### Band gaps of crystals of space group P4/mmm

The values of band gaps below were calculated, not measured. They cover 8 crystals of space group P4/mmm and were obtained with HSE06 in the unnamed plane-wave code. These calculations start from structures already relaxed with PBE. The mean atomic mass column is derived from the formula alone.

```
crystal    mean atomic mass (u)  band gap (eV)
Ba2VPO6                   45.26          0.000
Ru2SnPbO6                 62.40          0.000
Sr2GaSbO6                 46.27          1.792
Ba2ZrHfO6                 64.04          4.772
Fe7NiN2                   47.76          0.000
Sr2NbBiO6                 57.31          0.000
KScSn2O6                  41.75          2.713
Sr2HfTiO6                 49.76          3.269
```

Knowing the band gap of a crystal here says little about its mean atomic mass.